**Sheets that contain sulfur: calculated effective hole mass and effective electron mass**

Using GLLB-SC as implemented in GPAW, we computed the effective hole mass and effective electron mass of 9 sheets that contain sulfur. The table below summarizes these values. The calculations start from structures that had already been relaxed with PBE+D3(BJ).

| crystal | form | hole mass (mₑ) | electron mass (mₑ) |
|---|---|---|---|
| HfS3 | single layer | 0.52 | 0.44 |
| WMoSeS3 | single layer | 0.51 | 0.45 |
| PtSnS4 | 2 layers | 0.51 | 0.59 |
| WSeS | single layer | 0.46 | 0.35 |
| WS2 | 2 layers | 0.88 | 0.62 |
| W2MoTeS5 | 2 layers | 1.40 | 0.45 |
| In2SeS | 4 layers | 2.20 | 0.20 |
| GaS | 2 layers | 3.35 | 0.55 |
| PtSnSe2S2 | 2 layers | 0.53 | 1.21 |

Within this table, the effective electron mass and the effective hole mass show no clear relation to each other. The values of the effective electron mass span from 0.20 mₑ, found for In2SeS, to 1.21 mₑ, found for PtSnSe2S2.